For 12 point defects in crystals that contain antimony we calculated change in volume per atom, density of states near the Fermi level and distance to the site's neighbours with r2SCAN, using the unnamed plane-wave code, and collected the results in the table.

| crystal | crystal structure | defect | change in volume (%) | DOS within 0.4 eV of the Fermi level (states/eV per atom) | mean distance to neighbours (Å) |
|---|---|---|---|---|---|
| InBSbN | R3m | C-doped, cell of 28 atoms | 0.11 | 0.11 | 1.568 |
| AlIn5Sb4N2 | Pm | 10% Ge | −0.69 | 0.18 | 1.923 |
| Ga2SbAs | R3m | Si-doped, cell of 28 atoms | −0.61 | 0.12 | 2.421 |
| InCoCuSb | Pmn2_1 | 12.5% As | −1.18 | 0.54 | 2.488 |
| LaPd2Sb2 | P4/nmm | 25% Ge | −3.74 | 0.44 | 2.565 |
| CaZn2Sb2 | P-3m1 | Al-doped, cell of 30 atoms | 0.54 | 0.12 | 2.699 |
| Ba2SrPt3Sb3 | R32 | Cd-doped, cell of 36 atoms | −0.27 | 0.50 | 2.722 |
| Nb3Sb | Pm-3n | Ge-doped, cell of 32 atoms | −0.87 | 0.76 | 2.898 |
| GaIn4Sb5 | R3m | 5% Te | 0.96 | 0.09 | 2.946 |
| Pa3Sb4 | I-43d | 16.7% Zr | −1.86 | 1.91 | 3.098 |
| La6Bi3SbAs2 | C2/m | P-doped, cell of 36 atoms | −1.32 | 0.14 | 3.152 |
| La5Sb3 | P6_3/mcm | Y-doped, cell of 32 atoms | −0.84 | 0.94 | 3.344 |

Pa3Sb4 with 16.7% Zr tops the table in density of states near the Fermi level with 1.91 states/eV per atom, while GaIn4Sb5 with 5% Te comes last with 0.09 states/eV per atom. The change in volume per atom and the density of states near the Fermi level tend to move in opposite directions: a larger change in volume per atom usually comes with a lower density of states near the Fermi level. An exception appears with Y-doped La5Sb3 (change in volume per atom −0.84 %, density of states near the Fermi level 0.94 states/eV per atom) and LaPd2Sb2 with 25% Ge (change in volume per atom −3.74 %, density of states near the Fermi level 0.44 states/eV per atom): the crystal with the larger change in volume per atom, Y-doped La5Sb3, has the higher density of states near the Fermi level.